We start from 17 films with (11-20) faces that contain phosphorus. For each of them the table gives the ionisation energy and electron affinity, calculated at the PBEsol level with Quantum ESPRESSO 7.5.

| crystal | crystal structure | film | ionisation energy (eV) | electron affinity (eV) |
|---|---|---|---|---|
| GaIn4Sb2P3(11-20) | R3m | 4.3 Å | 5.214 | 3.7 |
| AlInP2(11-20) | R3m | 4.0 Å | 5.741 | 3.8 |
| Al3GaInP5(11-20) | R3m | 3.9 Å | 5.832 | 3.8 |
| GaInSbP(11-20) | R3m | 8.5 Å | 4.887 | 4.0 |
| B10Sb2P3N5(11-20) | – | 7 Å, Sb at the surface | 4.472 | 4.1 |
| AlTlAsP(11-20) | P3m1 | 8.2 Å | 5.338 | 4.2 |
| AlGa2SbP2(11-20) | P3m1 | 8.0 Å | 5.042 | 4.2 |
| AlGa3As2P2(11-20) | R3m | 7.9 Å | 5.265 | 4.2 |
| B2PN(11-20) | R3m | 5.8 Å | 5.367 | 4.3 |
| In2B2SbP3(11-20) | – | 7 Å, Sb at the surface | 4.767 | 4.3 |
| Al2SbP(11-20) | R3m | 18.5 Å | 4.733 | 4.4 |
| Al2AsP(11-20) | R3m | 11.8 Å | 5.513 | 4.5 |
| Al4AsP3(11-20) | R3m | 9.8 Å | 5.582 | 4.8 |
| Ga2InAs2P(11-20) | P3m1 | 6.1 Å | 5.142 | 4.8 |
| AlGaPN(11-20) | – | 8 Å, N at the surface | 4.966 | 4.8 |
| Al4GaSb2P3(11-20) | R3m | 6.1 Å | 5.098 | 5.1 |
| BeSiP2(11-20) | – | 11 Å, P at the surface | 5.271 | 5.2 |

The electron affinity does not follow the ionisation energy in any recognisable way in this set. The 6 crystals that contain indium have a mean electron affinity of 4.1 eV, the others one of 4.5 eV.